## Comparing point defects in crystals that contain gallium by change in volume per atom and distance to the site's neighbours

None of the numbers below were measured. The change in volume per atom and distance to the site's neighbours of these 12 point defects in crystals that contain gallium were calculated with CHGNet 0.3.0 in the chgnet package.

```
crystal     crystal structure                                           defect  change in volume (%)  mean distance to neighbours (Å)
LiGa4Ru                P4/mmm                       Ag-doped, cell of 24 atoms                   3.5                             2.77
ScGa5N6                    R3                        P-doped, cell of 24 atoms                   6.6                             2.31
AlGa2P3                  P3m1                                          5.56% S                  -0.2                             2.45
AlGaInN3                 P3m1                       Ge-doped, cell of 36 atoms                   3.5                             2.54
GaIn3SbAs3               Pmm2  16.7% Te, +1% biaxial strain in the (001) plane                   3.4                             2.88
AlGaO3                   C2/m                                           25% Pb                   6.2                             2.13
Ga2AsN                    R3m                                           25% Te                   3.4                             2.71
GaN               zinc blende                                         12.5% Cr                   0.9                             1.97
GaFe3              Cu3Au type                       Zn-doped, cell of 32 atoms                   0.1                             2.57
Ga2In2As3P                R3m                                         16.7% Ge                  -0.4                             2.61
Li3Al2GaO6               C2/m                       Hg-doped, cell of 36 atoms                   5.5                             2.22
AlGaIn2O6                  R3                       Ge-doped, cell of 40 atoms                  -0.4                             1.96
```

Knowing the distance to the site's neighbours of a crystal here tells you little about its change in volume per atom.